Calculated minimum optical phonon frequency and formation energy for crystals of three elements

For 6 crystals of three elements I calculated the minimum optical phonon frequency and formation energy with PBE+D3(BJ), using the unnamed plane-wave code, and collected the results in the table below.

```
crystal  structure  min. optical phonon at Γ (cm⁻¹)  formation energy (eV/atom)
WMoTe4          Cm                             72.8                     −0.1613
CaCdI4        P2/m                             41.5                     −1.4043
TiSnTe4       P2/m                             45.3                     −0.3747
Zn2BiBr        R3m                             10.8                     −0.1024
InCuCl4       P2/m                            −33.0                     −0.9126
WMoSe4       P-6m2                             28.3                     −0.6202
```

If you sort by formation energy, Zn2BiBr comes out on top with −0.1024 eV/atom and CaCdI4 at the bottom with −1.4043 eV/atom. In this table I can't see any clear relation between formation energy and minimum optical phonon frequency. The phonon frequencies are listed below. Where a value is negative, it stands for an imaginary frequency, which tells us that the structure is not stable in the form given here.